Calculated band gaps of crystals that contain zirconium

Calculations with PBEsol in Quantum ESPRESSO gave band gaps for 10 crystals that contain zirconium. The results are listed below. Before these calculations, the structures had been relaxed with PBE. No calculation is needed for the mean atomic mass. The formula gives it.

```
crystal,mean atomic mass (u),band gap (eV)
ZrNbPb2O6 (P4/mmm),69.45,0.00
ZrHfGe2Se8 (P2),87.23,0.56
Ba2ZrSnO6 (Fm-3m),58.06,3.61
Zr3O (R-3c),72.42,0.00
ZrHf3N4 (Pm-3m),85.34,0.00
ZrHf3N2 (Immm),109.12,0.00
ZrHfGe2O8 (P2),45.25,3.33
Zr3HfS8 (Pmmm),59.05,0.00
Ca2ZrHfO6 (P4/mmm),44.59,3.37
ZrHf2TiO8 (P-42m),52.01,3.35
```

The mean band gap is 2.28 eV for the 6 crystals that contain oxygen. It is 0.14 eV for the rest. A larger band gap mostly goes with a lower mean atomic mass. ZrHfGe2Se8 and ZrNbPb2O6 break the trend. The band gap is larger for ZrHfGe2Se8 (0.56 eV) than for ZrNbPb2O6 (0.00 eV). The mean atomic mass is higher for ZrHfGe2Se8 (87.23 u) than for ZrNbPb2O6 (69.45 u).

The calculations say nothing about whether each crystal can be made. Some of them exist only on paper.